**Calculated values of distance to the site's neighbours, maximum gap near the Fermi level and change in volume per atom for arsenic-doped crystals**

For 11 arsenic-doped crystals, the table gives the distance to the site's neighbours, maximum gap near the Fermi level and change in volume per atom as we calculate them with PBE+D3(BJ), using the unnamed code.

| crystal | crystal structure | defect | mean distance to neighbours (Å) | max. gap near the Fermi level (eV) | change in volume (%) |
|---|---|---|---|---|---|
| AgBiP2Se6 | R-3 | As-doped, cell of 40 atoms | 2.2890 | 0.680 | −0.364 |
| SiSeS | Pban | As-doped, cell of 48 atoms | 2.3560 | 0.941 | −0.557 |
| Al2SeS | P-6m2 | As-doped, cell of 72 atoms | 2.4154 | 0.878 | 0.009 |
| WMoSe4 | P-6m2 | As-doped, cell of 24 atoms | 2.5282 | 0.499 | −0.940 |
| WMo3S8 | Pmm2 | As-doped, cell of 24 atoms | 2.5288 | 0.493 | −0.383 |
| WSe2 | P6_3/mmc | As-doped, −0.5% biaxial strain in the (0001) plane, cell of 24 atoms | 2.5338 | 0.648 | −1.121 |
| Mo2TeSe3 | P3m1 | As-doped, −1.5% biaxial strain in the (0001) plane, cell of 54 atoms | 2.5498 | 0.433 | −0.773 |
| W4SeS7 | P3m1 | As-doped, cell of 48 atoms | 2.5539 | 0.687 | −0.305 |
| Hf2Sn2Se3S5 | Cm | As-doped, cell of 24 atoms | 2.6685 | 0.202 | −1.563 |
| ZrHfS4 | P2/m | As-doped, +2% biaxial strain in the (100) plane, cell of 24 atoms | 2.6894 | 0.433 | −1.325 |
| Bi2Sb2Te5S | Pm | As-doped, cell of 40 atoms | 2.8302 | 0.284 | −0.851 |

Of all entries, As-doped Al2SeS shows the largest change in volume per atom (0.009 %) and As-doped Hf2Sn2Se3S5 the smallest change in volume per atom (−1.563 %). We see maximum gap near the Fermi level and change in volume per atom move together in most rows: a crystal with a larger maximum gap near the Fermi level usually has a larger change in volume per atom. The tendency does not hold for As-doped WSe2 and As-doped Mo2TeSe3. Although As-doped WSe2 has the larger maximum gap near the Fermi level of the two, 0.648 eV against 0.433 eV, its change in volume per atom of −1.121 % is smaller than the −0.773 % of As-doped Mo2TeSe3.